## Computed density of states near the Fermi level and work function for films with (010) faces

Using vdW-DF-cx in SIESTA 5.4.2, we calculated the density of states near the Fermi level and work function of 13 films with (010) faces, and the results are listed below. For the record, PBEsol was used to relax the crystal structures before these values were calculated.

```
crystal,crystal structure,film,DOS within 0.2 eV of the Fermi level (states/eV per atom),work function (eV)
Nb5Mn3Fe2(010),–,"11 Å, Fe at the surface",1.03,4.0
NbVS4(010),Cmmm,8.3 Å,0.67,5.4
Al4RuMo(010),Cmmm,8.5 Å,0.27,3.7
TaW2Mo3(010),Cmm2,4.5 Å,1.07,4.3
FeNiB(010),Ima2,10.0 Å,0.79,3.7
CoNiRu(010),Pmm2,12.5 Å,1.44,4.6
TiTaSi2(010),P-6m2,7.3 Å,0.78,3.3
TiPdSi2(010),P2_1/m,3.5 Å,0.75,4.4
Fe5CoNi2(010),Cmm2,7.7 Å,1.05,4.7
PdPtSi2(010),P2_1/m,5.3 Å,0.39,4.7
Co2CuAg(010),Cm,5.2 Å,1.03,4.2
TaV2MoC4(010),C2/m,4.5 Å,0.68,4.2
Zr2NiPt(010),Amm2,6.7 Å,0.89,3.2
```

Knowing the work function of a crystal in this set tells you little about its density of states near the Fermi level. At the top end of the work function range sits NbVS4(010) with 5.4 eV, and at the bottom end sits Zr2NiPt(010) with 3.2 eV.